# Calculated defect formation energy and maximum shift of a host atom of point defects in crystals that contain lithium

For 7 point defects in crystals that contain lithium, we calculated the defect formation energy and maximum shift of a host atom with PET-OMAD-S, using UPET 0.3.1. The results are collected in the table below.

| crystal | crystal structure | defect | defect formation energy (eV) | max. shift of a host atom (Å) |
|---|---|---|---|---|
| LiAl2Rh | Heusler | Al-on-Rh antisite, cell of 32 atoms | 2.1 | 0.10 |
| Li4Cd2SnPb | R-3m | Sn vacancy, cell of 31 atoms | 1.1 | 0.07 |
| Li3GaIn | R3m | Li-on-In antisite, cell of 35 atoms | 0.6 | 0.13 |
| LiRh2Si2 | P4/mbm | Li-on-Si antisite, cell of 30 atoms | 0.3 | 0.17 |
| Li | R-3m | Li interstitial, +2% biaxial strain in the (111) plane, cell of 37 atoms | 0.7 | 1.07 |
| LiB2C4 | Cmmm | C-on-B antisite, cell of 28 atoms | -1.1 | 0.08 |
| Li6ZnAg | R-3m | Li interstitial, cell of 33 atoms | 0.9 | 1.43 |

Sorting by the defect formation energy does not put the maximum shift of a host atom in any recognisable order here. The Li interstitial in Li6ZnAg has the largest maximum shift of a host atom in the table, 1.43 Å, and the Sn vacancy in Li4Cd2SnPb the smallest, 0.07 Å.

For the defect energies, the defects are taken as neutral and the atoms are exchanged with the pure elements.